## A table of density, volume per atom and minimum direct gap for crystals of two elements

The table below lists the density, volume per atom and minimum direct gap of 18 crystals of two elements, calculated with PW91 in GPAW. The mean atomic mass is not a calculated result. It follows directly from the formula.

```
crystal     structure  density (g/cm³)  mean atomic mass (u)  volume per atom (Å³)  minimum direct gap (eV)
K2Se     antifluorite              2.3                  52.4                 38.21                     2.26
K2Te     antifluorite              2.5                  68.6                 45.84                     2.24
SiO2           P3_121              2.5                  20.0                 13.38                     5.96
MgO          wurtzite              2.8                  20.2                 12.13                     3.47
AlF3        ReO3 type              2.9                  21.0                 12.07                     8.29
BP        zinc blende              3.0                  20.9                 11.76                     3.42
MgF2           rutile              3.1                  20.8                 11.21                     6.96
Si3N4          P6_3/m              3.1                  20.0                 10.70                     4.43
SiC       zinc blende              3.2                  20.0                 10.54                     4.55
CsH         CsCl type              4.0                  67.0                 28.13                     2.75
CsBr        CsCl type              4.2                 106.4                 41.97                     4.30
TiO2         P4_2/nmc              4.4                  26.6                 10.16                     2.54
CdS          wurtzite              4.6                  72.2                 25.81                     1.08
SrTe        rock salt              4.7                 107.6                 37.81                     2.52
BaTe        rock salt              5.0                 132.5                 44.03                     1.98
WO3            P4/nmm              6.8                  58.0                 14.25                     0.59
PbTe        rock salt              7.9                 167.4                 35.08                     0.77
RuAs2            Pnnm              8.1                  83.6                 17.20                     0.76
```

The volume per atom ranges from 10.16 Å³ for TiO2 up to 45.84 Å³ for K2Te. In most cases a crystal with a larger volume per atom than another also has a higher mean atomic mass.

Not every pair follows this. For SiO2 and TiO2 the volume per atom is 13.38 Å³ and 10.16 Å³, and the mean atomic mass is 20.0 u and 26.6 u, so SiO2 has the larger volume per atom but the lower mean atomic mass. The 4 crystals that contain tellurium have a mean volume per atom of 40.69 Å³, the others one of 18.39 Å³.